Substitution energy, maximum gap near the Fermi level and distance to the site's neighbours for a set of fluorine-doped crystals

The following 12 fluorine-doped crystals are listed with their substitution energy, maximum gap near the Fermi level and distance to the site's neighbours, as calculated with r2SCAN in the unnamed program.

| crystal | crystal structure | defect | substitution energy (eV) | max. gap near the Fermi level (eV) | mean distance to neighbours (Å) |
|---|---|---|---|---|---|
| LiLa2FeO6 | R-3 | F-doped, cell of 40 atoms | −1.708 | 1.0 | 1.995 |
| Ba2LaRuO6 | R-3 | F-doped, cell of 30 atoms | −1.280 | 0.9 | 2.169 |
| CuMoO4 | P-1 | F-doped, cell of 24 atoms | −1.091 | 0.2 | 2.024 |
| WO3 | P-42_1m | F-doped, cell of 32 atoms | −0.788 | 1.2 | 1.995 |
| InCu7O4 | C2/m | F-doped, cell of 24 atoms | 0.118 | 0.3 | 2.068 |
| MgSb2O6 | P4_2/mnm | F-doped, cell of 36 atoms | 0.352 | 1.7 | 2.156 |
| Ga2O3 | C2/m | F-doped, cell of 30 atoms | 1.126 | 2.7 | 2.092 |
| ZrHf3O8 | P2/m | F-doped, cell of 24 atoms | 1.237 | 3.6 | 2.273 |
| GeO2 | P4_2/mnm | F-doped, cell of 24 atoms | 1.418 | 1.9 | 2.072 |
| ThO2 | fluorite | F-doped, cell of 24 atoms | 1.625 | 4.7 | 2.503 |
| SiO2 | P6_322 | F-doped, cell of 36 atoms | 4.314 | 5.4 | 1.881 |
| BN | wurtzite | F-doped, cell of 72 atoms | 7.018 | 3.2 | 1.837 |

The maximum gap near the Fermi level generally follows the substitution energy. A higher substitution energy usually comes with a larger maximum gap near the Fermi level, though not in every case. The trend does not hold everywhere. Compared with F-doped LiLa2FeO6, F-doped CuMoO4 has a higher substitution energy (−1.091 eV against −1.708 eV), but its maximum gap near the Fermi level is smaller (0.2 eV against 1.0 eV). The maximum gap near the Fermi level ranges from 0.2 eV for F-doped CuMoO4 to 5.4 eV for F-doped SiO2. Each defect is neutral, and its energy is given for exchange of atoms with the pure elements.